### Calculated minimum direct gaps for crystals of space group Pmn2_1

This table lists the minimum direct gaps of 6 crystals of space group Pmn2_1. The values were calculated with LDA in SIESTA 5.4.2. The atomic positions and cells were relaxed with r2SCAN beforehand. The mean atomic mass column was not calculated. It comes from the formula of each crystal.

```
crystal,mean atomic mass (u),minimum direct gap (eV)
Ag3PS4,60.4,1.13
InAlN2,42.5,1.20
InHO2,37.0,1.84
GaHO2,25.7,3.28
AlBN2,16.5,4.62
AlHO2,15.0,6.03
```

The mean atomic mass and the minimum direct gap put the crystals in opposite orders. Every crystal fits this.